## Calculated electron affinity, ionisation energy and band gap of films that contain sulfur

The table below lists the electron affinity, ionisation energy and band gap of 6 films that contain sulfur, all calculated with PBE+D3 in GPAW. The crystal structures had already been relaxed with r2SCAN before these calculations were made.

| crystal | crystal structure | film | electron affinity (eV) | ionisation energy (eV) | band gap (eV) |
|---|---|---|---|---|---|
| KBiS2(10-10) | R-3m | 4.8 Å | 3.299 | 3.8 | 0.461 |
| AlGaS3(001) | C2/m | 6.8 Å | 4.591 | 6.6 | 2.058 |
| AgGaS2(110) | I-42d | 4.1 Å | 3.666 | 6.3 | 2.602 |
| BiSI(010) | Pnma | 8.3 Å | 3.662 | 5.7 | 2.052 |
| SnS2(001) | Fd-3m | 10.4 Å | 5.006 | 6.0 | 0.964 |
| CdHgSeS(11-20) | R3m | 8.6 Å | 4.550 | 5.6 | 1.092 |

For band gap, AgGaS2(110) sits at the upper end of the table with 2.602 eV and KBiS2(10-10) at the lower end with 0.461 eV. As a loose trend, the band gap is larger in those crystals whose ionisation energy is higher. One pair that breaks the pattern is AlGaS3(001) and AgGaS2(110). Although AlGaS3(001) has a higher ionisation energy (6.6 eV, compared with 6.3 eV for AgGaS2(110)), its band gap is smaller (2.058 eV, compared with 2.602 eV). BiSI(010) (5.7 eV) and CdHgSeS(11-20) (5.6 eV) are a near match in ionisation energy. In band gap, however, they stand well apart, at 2.052 eV and 1.092 eV.